The maximum gap near the Fermi level and defect formation energy of point defects in crystals that contain arsenic

The table below lists the maximum gap near the Fermi level and defect formation energy of 12 point defects in crystals that contain arsenic. All values were calculated with PBEsol using VASP 6.6.1.

| crystal | crystal structure | defect | max. gap near the Fermi level (eV) | defect formation energy (eV) |
|---|---|---|---|---|
| Ga3In4As7 | C2 | As vacancy (next to 2 Ga and 2 In), cell of 27 atoms | 0.4 | 2.56 |
| Ga6SbAsP4 | C222 | As-on-Ga antisite (next to 4 P), cell of 48 atoms | 0.3 | 2.18 |
| AlGa2As3 | Imm2 | As-on-Ga antisite, cell of 30 atoms | 0.4 | 1.98 |
| SbAsTe2S | – | S vacancy, sheet, cell of 34 atoms | 0.5 | 1.16 |
| GaAl3As4 | R3m | Ga-on-Al antisite (site 1 of 3), −2% biaxial strain in the (0001) plane, cell of 32 atoms | 1.1 | 0.25 |
| AlGaAsP | Pmm2 | As-on-P antisite, cell of 32 atoms | 1.1 | 0.22 |
| Ga4As3P | Cm | P-on-As antisite (site 3 of 3), cell of 32 atoms | 0.7 | -0.16 |
| AlGa5As6 | Cm | Al-on-Ga antisite (site 3 of 5), cell of 24 atoms | 0.6 | -0.23 |
| Al2In2AsP3 | Pm | P-on-As antisite, cell of 32 atoms | 1.0 | -0.24 |
| Al6SbAs2P3 | C2 | P-on-As antisite, cell of 36 atoms | 0.9 | -0.28 |
| Al4AsP3 | I-42m | P-on-As antisite, −0.5% biaxial strain in the (001) plane, cell of 40 atoms | 1.3 | -0.30 |
| AlGaIn2AsP3 | Amm2 | Al-on-In antisite, cell of 32 atoms | 0.8 | -0.67 |

- Among the crystals listed, the P-on-As antisite in Al4AsP3 has the largest maximum gap near the Fermi level, at 1.3 eV, whereas the smallest maximum gap near the Fermi level, 0.3 eV, belongs to the As-on-Ga antisite in Ga6SbAsP4.
- The maximum gap near the Fermi level and the defect formation energy are broadly related in the opposite sense, a larger maximum gap near the Fermi level usually going with a lower defect formation energy.
- The tendency does not hold for the Ga-on-Al antisite in GaAl3As4 and the Al-on-In antisite in AlGaIn2AsP3. Here the Ga-on-Al antisite in GaAl3As4 has the larger maximum gap near the Fermi level (1.1 eV, against 0.8 eV for the Al-on-In antisite in AlGaIn2AsP3), but its defect formation energy, 0.25 eV, is higher than the -0.67 eV found for the Al-on-In antisite in AlGaIn2AsP3.
- The As-on-P antisite in AlGaAsP and the P-on-As antisite in Al6SbAs2P3 constitute a further case in which the tendency is not obeyed. Despite the larger maximum gap near the Fermi level of the As-on-P antisite in AlGaAsP (1.1 eV, as against 0.9 eV), the defect formation energy calculated for the As-on-P antisite in AlGaAsP, 0.22 eV, is higher than the -0.28 eV of the P-on-As antisite in Al6SbAs2P3.
- When the 8 crystals that contain aluminium are taken separately, their maximum gaps near the Fermi level average 0.9 eV. The other crystals average 0.5 eV.

Only neutral defects are considered, and the atoms added or removed are exchanged with the pure elements.